**Results for crystals of three elements: minimum optical phonon frequency and density**

This table collects calculated minimum optical phonon frequency and density for 15 crystals of three elements, obtained with SevenNet-l3i5 in SevenNet.

| crystal | min. optical phonon at Γ (cm⁻¹) | density (g/cm³) |
|---|---|---|
| RuMoN2 (P3m1) | −111.94 | 8.864 |
| Li7InO4 (C2/m) | −100.83 | 2.369 |
| AlAuO2 (R-3m) | −86.24 | 9.498 |
| TaNbP2 (Pmmn) | −42.90 | 8.597 |
| LiInS2 (P3m1) | −27.52 | 3.220 |
| ErYAg6 (R-3m) | 18.78 | 9.003 |
| MgZn3Se4 (P3m1) | 34.11 | 4.541 |
| Ti3NbO8 (Immm) | 56.32 | 4.532 |
| AlCuO2 (P6_3/mmc) | 71.12 | 4.975 |
| Al3CuAg (P3m1) | 78.43 | 5.014 |
| AlCu6Sn (Pmm2) | 86.50 | 8.169 |
| FeCoSi4 (R-3m) | 88.84 | 4.876 |
| Ru2SiGe (P2_1) | 99.02 | 8.945 |
| TiNbMo (I4mm) | 145.07 | 7.868 |
| MnFe2Si (Heusler) | 158.29 | 7.413 |

The highest minimum optical phonon frequency in the table belongs to MnFe2Si (158.29 cm⁻¹), the lowest to RuMoN2 (−111.94 cm⁻¹). No clear tendency links the density of these crystals to their minimum optical phonon frequency. The minimum optical phonon frequency of RuMoN2 is −111.94 cm⁻¹ and that of Ru2SiGe is 99.02 cm⁻¹, although their density is nearly the same: 8.864 g/cm³ against 8.945 g/cm³.

Negative values in the phonon table denote imaginary frequencies. An imaginary frequency means the structure is not stable in this form.